The 10 crystals that contain lithium in the following table are characterised by their Poisson's ratio and mean nearest-neighbour distance, each value being the result of a calculation with r2SCAN in GPAW.

| crystal | Poisson's ratio | mean nearest-neighbour distance (Å) |
|---|---|---|
| LiPb (P4/mmm) | 0.329 | 3.07 |
| LiMgPd2 (Heusler) | 0.317 | 2.66 |
| LiMgPtSn (F-43m) | 0.295 | 2.79 |
| Li2InAg (Heusler) | 0.294 | 2.80 |
| LiBr (NiAs type) | 0.252 | 2.75 |
| LiMg (CsCl type) | 0.227 | 2.98 |
| CsLiS (P6_3/mmc) | 0.224 | 2.85 |
| Li2Mg2BiAs (P-4m2) | 0.197 | 2.76 |
| Ca2LiGa (Heusler) | 0.193 | 3.24 |
| LiGaSi (half-Heusler) | 0.183 | 2.55 |

Among these crystals the Poisson's ratio is highest for LiPb, at 0.329, and lowest for LiGaSi, at 0.183. No clear connection between the mean nearest-neighbour distance and the Poisson's ratio can be made out in this table.